### Crystals of space group Imm2: density, Fermi velocity and mean nearest-neighbour distance

Calculations with PBEsol in VASP 6.6.1 give the density, Fermi velocity and mean nearest-neighbour distance of the 6 crystals of space group Imm2 listed in the table below.

```
crystal	density (g/cm³)	mean Fermi velocity (×10⁵ m/s)	mean nearest-neighbour distance (Å)
NbVN2	7.5	2.659	2.12
Hf2TaC	14.1	2.925	2.29
HfMoP2	8.9	3.087	2.48
VNiAu	12.8	3.184	2.57
Ru3Mo	12.0	4.946	2.65
InAgSn	8.4	10.977	3.03
```

Ranking the crystals by Fermi velocity gives the same list as ranking them by mean nearest-neighbour distance, entry for entry. The mean nearest-neighbour distance spans a range from 2.12 Å for NbVN2 up to 3.03 Å for InAgSn.